# Calculated mean nearest-neighbour distance, density and formation energy for crystals that contain tantalum

For 12 crystals that contain tantalum, I calculated mean nearest-neighbour distance, density and formation energy with PET-OMat-S in UPET, and the table collects them. Mean atomic masses are taken from the formulas rather than calculated.

```
crystal     structure  mean nearest-neighbour distance (Å)  mean atomic mass (u)  density (g/cm³)  formation energy (eV/atom)
TiTaN            Cmmm                                 2.09                    81           10.337                     -1.1157
Ta3CN2             Cm                                 2.10                    97           13.736                     -0.9073
TaVN2          P4/mmm                                 2.14                    65           10.812                     -1.0183
HfTaWC3          I4mm                                 2.21                    97           14.132                     -0.4729
TaAlN          P4/nmm                                 2.35                    74            9.162                     -0.6076
ZrTaCo4Si4       Cmmm                                 2.35                    62            7.833                     -0.6471
Ta4FeS8         F-43m                                 2.38                    80            6.829                     -0.8987
TaVNi4           Pmmn                                 2.50                    78           10.419                     -0.2609
Na3TaS4         I-43m                                 2.54                    47            3.341                     -1.1252
TiTaNb2Co4       Amm2                                 2.56                    81            9.652                     -0.1882
TaCu5RhMo          Cm                                 2.57                    87           10.738                      0.1381
Ta3Sb           Pm-3n                                 2.73                   166           14.734                     -0.0907
```

The largest mean nearest-neighbour distance in the table belongs to Ta3Sb at 2.73 Å, and the smallest to TiTaN at 2.09 Å. Mostly, the crystals with a higher formation energy also show a larger mean nearest-neighbour distance. An exception shows up with HfTaWC3, whose formation energy of -0.4729 eV/atom is higher than that of Na3TaS4 (-1.1252 eV/atom). Its mean nearest-neighbour distance, 2.21 Å, is nonetheless smaller than the 2.54 Å of Na3TaS4. Take TiTaN and Na3TaS4: almost equal in formation energy, at -1.1157 eV/atom and -1.1252 eV/atom, but clearly apart in mean nearest-neighbour distance, at 2.09 Å and 2.54 Å.